**A comparison of change in volume per atom and distance to the site's neighbours for point defects in crystals that contain germanium**

This table gives calculated values of the change in volume per atom and distance to the site's neighbours for 11 point defects in crystals that contain germanium, with every calculation done in GPAW at the PBE level.

```
crystal     crystal structure                                          defect  change in volume (%)  mean distance to neighbours (Å)
SiGe15                     Pm                                         3.33% P                -0.107                             2.47
GeS                       R3m  25% Sb, −3% biaxial strain in the (0001) plane                12.234                             2.74
CoGe                    P2_13                      Pd-doped, cell of 32 atoms                 1.766                             2.72
Ge3N4                  P6_3/m                       O-doped, cell of 28 atoms                 1.792                             1.94
Si3Ge2C3                 Cmm2                                         16.7% P                -0.784                             1.99
Si5Ge7                     Cm                                           20% P                -0.327                             2.40
Si5GeN8                  R-3m                                         12.5% C                 2.162                             1.94
SiGe5Sn2                 P3m1                                           5% Ga                -0.216                             2.55
SiGe2Pb                 P-4m2                                          25% Ga                -4.080                             2.52
Si5GeSn2                  R3m                       B-doped, cell of 32 atoms                -2.973                             2.23
Si5Ge3SnC3               P3m1                      Bi-doped, cell of 36 atoms                 2.022                             2.60
```

Knowing the change in volume per atom of a crystal in this table does not give a clear indication of its distance to the site's neighbours.